Here are 11 crystals of space group P3m1, with their maximum zone-centre phonon frequency without LO shift, minimum direct gap and volume per atom as calculated with PBEsol using Quantum ESPRESSO. Unlike the other columns, the mean atomic mass needs no calculation, since the formula alone fixes it.

```
crystal     mean atomic mass (u)  max. phonon at Γ, no LO shift (cm⁻¹)  minimum direct gap (eV)  volume per atom (Å³)
AlBAs2                        47                                 623.4                     0.36                18.103
Zn2PI                         72                                 353.3                     0.74                24.911
MgCdHgTe3                    120                                 250.8                     0.27                34.144
Ca2SbI                        82                                 212.9                     1.88                37.560
AlBP2                         25                                 695.4                     1.22                15.769
MgCdSeS                       62                                 329.7                     1.60                25.343
CsRbTiF6                      42                                 579.7                     5.04                17.255
ZnCd3TeSe3                    96                                 218.4                     0.45                28.164
ScBN2                         21                                1067.4                     1.96                 9.961
ZnBeCdTe3                     95                                 467.1                     1.15                27.959
Zn3CdTe4                     102                                 194.5                     0.89                29.469
```

Looking at maximum zone-centre phonon frequency without LO shift alone, ScBN2 leads with 1067.4 cm⁻¹, and Zn3CdTe4 trails with 194.5 cm⁻¹. Where the maximum zone-centre phonon frequency without LO shift is higher, the volume per atom is mostly smaller. AlBAs2 and CsRbTiF6 go against this tendency. AlBAs2 has the higher maximum zone-centre phonon frequency without LO shift (623.4 cm⁻¹ against 579.7 cm⁻¹), yet its volume per atom is larger than that of CsRbTiF6: 18.103 Å³ compared with 17.255 Å³. Split the table in two. The 3 crystals that contain boron average 795.4 cm⁻¹ in maximum zone-centre phonon frequency without LO shift, the remainder 325.8 cm⁻¹.